Band gap, ionisation energy and electron affinity of films that contain germanium

Using VASP at the PBE level, we obtain the band gap, ionisation energy and electron affinity for 15 films that contain germanium. The table below summarizes them.

```json
[
  {"crystal": "Al4GeO8(001)", "crystal structure": "C2/m", "film": "22.8 Å", "band gap (eV)": 1.95, "ionisation energy (eV)": 6.583, "electron affinity (eV)": 4.63},
  {"crystal": "SiGe(110)", "crystal structure": "zinc blende", "film": "15.8 Å, H-capped", "band gap (eV)": 0.93, "ionisation energy (eV)": 4.471, "electron affinity (eV)": 3.55},
  {"crystal": "Zn3GeO4(11-20)", "crystal structure": "R3m", "film": "6.8 Å", "band gap (eV)": 0.79, "ionisation energy (eV)": 5.282, "electron affinity (eV)": 4.49},
  {"crystal": "Si3Ge(100)", "crystal structure": "C2", "film": "10.1 Å, H-capped", "band gap (eV)": 0.33, "ionisation energy (eV)": 4.254, "electron affinity (eV)": 3.92},
  {"crystal": "GePbSe2(110)", "crystal structure": "P4/mmm", "film": "14.9 Å", "band gap (eV)": 0.46, "ionisation energy (eV)": 4.340, "electron affinity (eV)": 3.88},
  {"crystal": "Si4Ge(100)", "crystal structure": "C2/m", "film": "5.6 Å, H-capped", "band gap (eV)": 1.83, "ionisation energy (eV)": 5.135, "electron affinity (eV)": 3.31},
  {"crystal": "GeSnO4(001)", "crystal structure": "P2_1/c", "film": "7.5 Å", "band gap (eV)": 0.83, "ionisation energy (eV)": 7.435, "electron affinity (eV)": 6.61},
  {"crystal": "NaGeN(11-20)", "crystal structure": "P6_3mc", "film": "6.2 Å", "band gap (eV)": 0.89, "ionisation energy (eV)": 3.226, "electron affinity (eV)": 2.33},
  {"crystal": "SiGe3(11-20)", "crystal structure": "R3m", "film": "10.0 Å, H-capped", "band gap (eV)": 0.87, "ionisation energy (eV)": 4.455, "electron affinity (eV)": 3.59},
  {"crystal": "SiGeSn2(110)", "crystal structure": "Imm2", "film": "12.4 Å, H-capped", "band gap (eV)": 0.57, "ionisation energy (eV)": 4.647, "electron affinity (eV)": 4.08},
  {"crystal": "Ge2BiSbTe5(010)", "crystal structure": "Cm", "film": "6.2 Å", "band gap (eV)": 0.86, "ionisation energy (eV)": 4.628, "electron affinity (eV)": 3.77},
  {"crystal": "MgGeO3(001)", "crystal structure": "C2/c", "film": "5.1 Å", "band gap (eV)": 2.65, "ionisation energy (eV)": 6.324, "electron affinity (eV)": 3.68},
  {"crystal": "Li2WGeO6(11-20)", "crystal structure": "R-3", "film": "10.1 Å", "band gap (eV)": 2.15, "ionisation energy (eV)": 6.560, "electron affinity (eV)": 4.41},
  {"crystal": "Ge3Sn(11-20)", "crystal structure": "R3m", "film": "6.4 Å, H-capped", "band gap (eV)": 0.91, "ionisation energy (eV)": 4.668, "electron affinity (eV)": 3.76},
  {"crystal": "Si3GeO8(010)", "crystal structure": "Immm", "film": "9.1 Å", "band gap (eV)": 2.85, "ionisation energy (eV)": 7.750, "electron affinity (eV)": 4.90}
]
```

As a rule, though not without exception, the crystals with the higher ionisation energy also show the larger electron affinity. Si4Ge(100) and Si3Ge(100) depart from the trend. With an ionisation energy of 5.135 eV, Si4Ge(100) exceeds Si3Ge(100) (4.254 eV), yet the electron affinity of Si4Ge(100), 3.31 eV, is smaller than that of Si3Ge(100), 3.92 eV. The 6 crystals that contain oxygen have a mean ionisation energy of 6.656 eV, the others one of 4.425 eV.